# Summary of maximum gap near the Fermi level, distance to the site's neighbours and change in volume per atom in point defects in crystals that contain zirconium

Using Quantum ESPRESSO 7.5 with PBE, we computed the maximum gap near the Fermi level, distance to the site's neighbours and change in volume per atom of 10 point defects in crystals that contain zirconium. The table summarizes the results.

| crystal | crystal structure | defect | max. gap near the Fermi level (eV) | mean distance to neighbours (Å) | change in volume (%) |
|---|---|---|---|---|---|
| Zr3Ge3N8 | R3 | O-doped, cell of 28 atoms | 0.672 | 2.0794 | 2.32 |
| KZrCuS3 | Cmcm | Zn-doped, cell of 36 atoms | 0.805 | 2.3198 | 0.51 |
| ZrSiC2 | P3m1 | 8.33% Nb | 0.808 | 2.0567 | −0.59 |
| ZrTiO4 | I-4m2 | Hf-doped, cell of 30 atoms | 2.221 | 2.0788 | −0.15 |
| ZrTi3O8 | C222 | Hf-doped, cell of 36 atoms | 2.481 | 2.0753 | 1.88 |
| BaZrO3 | Cmmm | 25% Nb, +1.2% biaxial strain in the (110) plane | 2.675 | 2.0644 | −1.18 |
| ZrO2 | I4_1/amd | 25% F | 2.880 | 2.2142 | 0.10 |
| Zr3HfO8 | P-42m | Nb-doped, cell of 24 atoms | 3.130 | 2.0187 | −0.96 |
| SrZrO3 | cubic perovskite | Ta-doped, cell of 40 atoms | 3.182 | 2.0176 | −0.95 |
| ZrHfSi2O8 | I-4m2 | Ge-doped, cell of 36 atoms | 4.653 | 1.7465 | 1.35 |

Across the table, maximum gap near the Fermi level and distance to the site's neighbours mostly move in opposite directions, a larger maximum gap near the Fermi level usually meaning a smaller distance to the site's neighbours. Despite a maximum gap near the Fermi level of 2.880 eV, larger than the 0.808 eV of ZrSiC2 with 8.33% Nb, ZrO2 with 25% F has a distance to the site's neighbours of 2.2142 Å, which is larger than the 2.0567 Å of ZrSiC2 with 8.33% Nb. The largest maximum gap near the Fermi level in the table belongs to Ge-doped ZrHfSi2O8 (4.653 eV), the smallest to O-doped Zr3Ge3N8 (0.672 eV).